This table gathers calculated values of change in volume per atom and distance to the site's neighbours for 11 point defects in crystals that contain silicon. The calculations used PBEsol and were run in VASP.

```
crystal     crystal structure                                                                defect  change in volume (%)  mean distance to neighbours (Å)
Pt2Si                  I4/mmm                                            Ir-doped, cell of 24 atoms                 -0.68                             2.68
Ti2TaSi3C6               P3m1                                                               4.17% N                 -0.35                             1.97
ReSi                    P2_13                                            Ru-doped, cell of 32 atoms                 -0.25                             2.71
Si3Ge5                   P3m1                                                              8.33% Ga                  0.35                             2.41
Si                   P6_3/mmc  Sb-doped, −1.5% biaxial strain in the (0001) plane, cell of 36 atoms                  0.36                             2.54
Si5GeSn2                 Cmm2                                            Sb-doped, cell of 32 atoms                  1.56                             2.71
SiGe                      R3m                                                                20% Ga                  1.60                             2.43
CoNiSi4                P4/mmm                                                              12.5% Ge                  2.13                             2.56
SiC                  wurtzite                                            As-doped, cell of 48 atoms                  2.92                             2.23
Ni3Si                  P4/mmm                         25% Sb, +2% biaxial strain in the (001) plane                  3.50                             2.55
TaSiC2                 P6_3mc                                                                25% Sb                  8.75                             2.42
```

Across these crystals, the change in volume per atom gives little guide to the distance to the site's neighbours. On average, the distance to the site's neighbours is 2.21 Å for the 3 crystals that contain carbon and 2.57 Å for the others.